Here we compare defect formation energy and maximum gap near the Fermi level for 9 zinc vacancies. The values come from calculations with PBE, run in Quantum ESPRESSO 7.5.

\begin{tabular}{lrrrr}
\hline
crystal & crystal structure & defect & defect formation energy (eV) & max. gap near the Fermi level (eV) \\
\hline
Zn2SiO4 & I-42d & Zn vacancy, cell of 27 atoms & 6.136 & 2.839 \\
Mg3ZnO4 & P-42m & Zn vacancy, −1\% biaxial strain in the (001) plane, cell of 31 atoms & 6.045 & 2.652 \\
MgZn3O4 & P3m1 & Zn vacancy (site 2 of 3), cell of 31 atoms & 5.283 & 1.269 \\
Mg3Zn2O5 & C2/m & Zn vacancy, cell of 29 atoms & 4.438 & 2.761 \\
Zn2SeS & P3m1 & Zn vacancy (site 2 of 6), cell of 35 atoms & 3.889 & 1.422 \\
ZnAl2Se4 & I-4 & Zn vacancy, cell of 34 atoms & 3.274 & 1.893 \\
Zn5Se4S & R3m & Zn vacancy (site 5 of 5), cell of 29 atoms & 3.150 & 1.075 \\
ZnCo2S4 & spinel & Zn vacancy, cell of 27 atoms & 2.006 & 0.363 \\
ZnSe & wurtzite & Zn vacancy, +2\% biaxial strain in the (0001) plane, cell of 35 atoms & 1.927 & 1.149 \\
\hline
\end{tabular}

- At the top of the range is the Zn vacancy in Zn2SiO4, with the largest maximum gap near the Fermi level: 2.839 eV. At the bottom is the Zn vacancy in ZnCo2S4, with 0.363 eV.
- There is a tendency here. Crystals with a higher defect formation energy mostly show a larger maximum gap near the Fermi level too.
- Take the Zn vacancy in MgZn3O4 and the Zn vacancy in ZnAl2Se4. The Zn vacancy in MgZn3O4 has the higher defect formation energy, 5.283 eV against 3.274 eV. But its maximum gap near the Fermi level is smaller, 1.269 eV against 1.893 eV.

Two points about the defects. They are neutral, and their energies assume atoms are exchanged with the pure elements.